**Crystals that contain gallium compared by effective electron mass, mean nearest-neighbour distance and effective hole mass**

For a first look at crystals that contain gallium, the table shows the effective electron mass, mean nearest-neighbour distance and effective hole mass of 13 of them, as calculated with r2SCAN in the unnamed plane-wave code.

```
crystal        structure  electron mass (mₑ)  mean nearest-neighbour distance (Å)  hole mass (mₑ)
GaInC3N6             R3c                 0.9                                1.384             2.0
Al2GaInCu4O8        C2/m                 0.6                                1.882             1.1
GaAl3N4            P-43m                 0.5                                1.899             0.6
Sc3Ga5N8            P3m1                 0.2                                1.975             0.7
YGa2N3            P2_1/m                 0.3                                1.979             0.8
Y2Al2GaInN6           P1                 0.4                                1.982             1.5
YAlGa6N8            C2/m                 0.2                                2.041             0.4
GaCdCuS3              Cm                 0.1                                2.314             0.4
Ga2CuAuS4            I-4                 0.1                                2.319             0.4
Al3GaCd4As4S4        R3m                 0.1                                2.404             0.3
Ga4In4As3P5         Amm2                 0.1                                2.444             0.2
GaAg2BTe4            I-4                 0.1                                2.464             0.2
Al3GaGeSb2Te          Cm                 0.2                                2.541             0.2
```

Crystals with a larger effective hole mass mostly have a smaller mean nearest-neighbour distance. The trend is not followed by Y2Al2GaInN6 and GaAl3N4. The effective hole mass of Y2Al2GaInN6 is larger (1.5 mₑ, against 0.6 mₑ for GaAl3N4), while the mean nearest-neighbour distance of Y2Al2GaInN6, at 1.982 Å, is larger than the 1.899 Å of GaAl3N4. The largest mean nearest-neighbour distance belongs to Al3GaGeSb2Te (2.541 Å), and the smallest to GaInC3N6 (1.384 Å).